## Crystals of three elements compared by elastic constant C12 and mean nearest-neighbour distance

These 11 crystals of three elements are listed with their elastic constant C12 and mean nearest-neighbour distance, which we calculated with PET-OMat-S+D3(BJ) in UPET. Mean atomic mass is read off the composition, so it is not a result of the runs.

```
crystal,structure,mean atomic mass (u),C12 (GPa),mean nearest-neighbour distance (Å)
Zn4Te3Se,P3m1,90.41,40.81,2.57
Ca6SeS5,P-62m,39.98,40.00,2.83
BiSbTe3,R3m,142.71,18.86,3.06
GeSn5C4,I-4,71.42,54.97,2.24
InBiS3,R3m,84.00,48.10,2.67
Lu2ZnS4,spinel,77.65,59.98,2.45
Bi3Te2S,P-3m1,152.37,28.80,2.98
AlBP2,P-6m2,24.93,163.99,2.09
CdHgS2,P3m1,94.28,50.43,2.55
MgMnTe2,P3m1,83.61,37.04,2.72
In6As5N,P31m,89.79,46.59,2.45
```

Looking at elastic constant C12, the range runs from 18.86 GPa for BiSbTe3 up to 163.99 GPa for AlBP2. As the elastic constant C12 goes up, the mean nearest-neighbour distance mostly goes down. Compare CdHgS2 and In6As5N. The elastic constant C12 of CdHgS2 is higher (50.43 GPa against 46.59 GPa), but its mean nearest-neighbour distance is larger (2.55 Å against 2.45 Å). For the 4 crystals that contain tellurium, the mean elastic constant C12 comes to 31.38 GPa. The others average 66.29 GPa.